For 9 crystals that contain zinc, the table shows elastic constant C44, maximum zone-centre phonon frequency without LO shift and elastic constant C12. These are results of MACE-MPA-0 calculations run in MACE 0.3.16.

```
crystal        structure  C44 (GPa)  max. phonon at Γ, no LO shift (cm⁻¹)  C12 (GPa)
MgZnAl4O8          F-43m     134.10                                 726.6        150
Mn2ZnAl           P4/mmm     118.28                                 303.6         57
TiZn2Pt          Heusler     108.13                                 216.1        136
ZnGaCuIr           I-4m2      65.08                                 174.2        125
Mg3ZnSn2O8          R-3m      55.85                                 662.3        103
ZnAlAu      half-Heusler      25.33                                 218.0         80
Zn6Te5Se            P31m      18.19                                 185.2         37
EuZnSe2             R-3m      15.76                                 158.0         52
MnZnTe2            P-3m1       8.26                                 143.2         41
```

A higher elastic constant C12 tends to go with a higher elastic constant C44, though not in every case. Not every pair follows the tendency. ZnGaCuIr has a higher elastic constant C12 than Mn2ZnAl (125 GPa and 57 GPa), but its elastic constant C44 is lower (65.08 GPa and 118.28 GPa). The elastic constant C12 ranges from 37 GPa for Zn6Te5Se to 150 GPa for MgZnAl4O8. Some of these crystals exist only on paper. Calculations of this sort do not show whether they can all be made.